Here we look at 7 crystals of space group Fm-3m that contain hydrogen. For each one, the table gives the formation energy and lattice parameter a, calculated with PET-MAD-S 1.6 using UPET 0.3.1.

| crystal | formation energy (eV/atom) | a (Å) |
|---|---|---|
| Cs2RbBiH6 | 0.015 | 9.7508 |
| Rb2KScH6 | -0.364 | 9.0418 |
| Cs2CdPbH6 | -0.014 | 8.8622 |
| Cs2CdHgH6 | 0.014 | 8.5501 |
| Rb2GaAuH6 | -0.054 | 7.9544 |
| Na2ZnHgH6 | 0.039 | 7.6012 |
| Ca2OsH6 | -0.675 | 7.1982 |

If you compare the lattice parameter a with the formation energy, no clear pattern shows up in this table. The largest lattice parameter a belongs to Cs2RbBiH6 (9.7508 Å), and the smallest to Ca2OsH6 (7.1982 Å).